Computed volume per atom, density and shear modulus of crystals of space group Imm2

Using tblite 0.8.0 at the GFN1-xTB level, we obtain the volume per atom, density and shear modulus of 12 crystals of space group Imm2, listed in the table.

\begin{tabular}{lrrr}
\hline
crystal & volume per atom (Å³) & density (g/cm³) & shear modulus (GPa) \\
\hline
AlGa2As3 & 23.201 & 4.67 & 28.4 \\
Ga2In3P5 & 24.449 & 4.34 & 32.0 \\
In5AsP3N & 24.717 & 5.08 & 21.2 \\
AlGa4As5 & 23.558 & 4.80 & 28.3 \\
In5AsP4 & 26.865 & 4.78 & 23.2 \\
Ge7Sn3 & 26.486 & 5.42 & 29.4 \\
Si8GeC & 19.571 & 2.62 & 51.0 \\
Si5Sn & 23.263 & 3.08 & 39.2 \\
W3MoSe2S6 & 17.571 & 7.86 & 35.4 \\
Si3GeSn2 & 25.510 & 4.28 & 24.5 \\
In7P6N & 25.157 & 4.73 & 25.6 \\
Al2Ga2InP5 & 22.598 & 3.40 & 35.3 \\
\hline
\end{tabular}

The shear modulus spans from 21.2 GPa for In5AsP3N to 51.0 GPa for Si8GeC. Sorting by volume per atom, we find that the shear modulus mostly falls as the volume per atom rises. Ge7Sn3 departs from this tendency. Its volume per atom is larger than that of In5AsP3N (26.486 Å³ against 24.717 Å³), but its shear modulus is higher (29.4 GPa against 21.2 GPa). Another exception concerns Ga2In3P5 and AlGa2As3. The volume per atom of Ga2In3P5 reaches 24.449 Å³, while that of AlGa2As3 is 23.201 Å³, but the shear modulus of Ga2In3P5 is higher at 32.0 GPa compared with 28.4 GPa for AlGa2As3.

Whether each crystal can be made lies outside what these calculations show, and some exist only on paper.